# Volume per atom and maximum zone-centre phonon frequency without LO shift in a set of crystals that contain hafnium

Listed here are 13 crystals that contain hafnium together with their volume per atom and maximum zone-centre phonon frequency without LO shift, each value having been calculated at the MACE-MPA-0 level in MACE 0.3.16.

```json
[
  {"crystal": "Hf3TiS8 (Pmm2)", "volume per atom (Å³)": 25.98, "max. phonon at Γ, no LO shift (cm⁻¹)": 364.14},
  {"crystal": "Hf3Nb2 (P3m1)", "volume per atom (Å³)": 20.69, "max. phonon at Γ, no LO shift (cm⁻¹)": 149.69},
  {"crystal": "Zr3HfSi4 (Pmma)", "volume per atom (Å³)": 18.06, "max. phonon at Γ, no LO shift (cm⁻¹)": 360.02},
  {"crystal": "Zr3HfSi3Ge (Pm)", "volume per atom (Å³)": 17.76, "max. phonon at Γ, no LO shift (cm⁻¹)": 351.63},
  {"crystal": "Hf2Si2SeS (P4mm)", "volume per atom (Å³)": 17.33, "max. phonon at Γ, no LO shift (cm⁻¹)": 294.53},
  {"crystal": "Ba3ZrHfO7 (I4mm)", "volume per atom (Å³)": 16.46, "max. phonon at Γ, no LO shift (cm⁻¹)": 679.86},
  {"crystal": "Zr3HfTi4Si8 (Pmm2)", "volume per atom (Å³)": 16.40, "max. phonon at Γ, no LO shift (cm⁻¹)": 373.29},
  {"crystal": "BaCaHf2O6 (I4mm)", "volume per atom (Å³)": 14.52, "max. phonon at Γ, no LO shift (cm⁻¹)": 796.27},
  {"crystal": "Ba2HfTiO6 (Pmm2)", "volume per atom (Å³)": 14.19, "max. phonon at Γ, no LO shift (cm⁻¹)": 704.83},
  {"crystal": "HfTiPb2O6 (Pmm2)", "volume per atom (Å³)": 13.97, "max. phonon at Γ, no LO shift (cm⁻¹)": 689.64},
  {"crystal": "ZrHf2MoO8 (P-42m)", "volume per atom (Å³)": 11.33, "max. phonon at Γ, no LO shift (cm⁻¹)": 683.70},
  {"crystal": "Hf3Nb2MoN6 (P-3m1)", "volume per atom (Å³)": 11.31, "max. phonon at Γ, no LO shift (cm⁻¹)": 497.12},
  {"crystal": "ZrHfVN3 (I4mm)", "volume per atom (Å³)": 11.15, "max. phonon at Γ, no LO shift (cm⁻¹)": 586.15}
]
```

A higher maximum zone-centre phonon frequency without LO shift is usually accompanied by a smaller volume per atom in this table. An exception is BaCaHf2O6 compared with ZrHfVN3. Its maximum zone-centre phonon frequency without LO shift is higher: 796.27 cm⁻¹ versus 586.15 cm⁻¹. Its volume per atom is larger: 14.52 Å³ versus 11.15 Å³. The same irregularity appears in the comparison of Hf3TiS8 with Hf2Si2SeS, where Hf3TiS8 combines the higher maximum zone-centre phonon frequency without LO shift (364.14 cm⁻¹, against 294.53 cm⁻¹) with a volume per atom that is larger (25.98 Å³, against 17.33 Å³). A similar maximum zone-centre phonon frequency without LO shift does not imply a similar volume per atom: Hf3TiS8 and Zr3HfSi4 have maximum zone-centre phonon frequencies without LO shift of 364.14 cm⁻¹ and 360.02 cm⁻¹ but volumes per atom of 25.98 Å³ and 18.06 Å³. The volume per atom is largest for Hf3TiS8, with 25.98 Å³, and smallest for ZrHfVN3, with 11.15 Å³.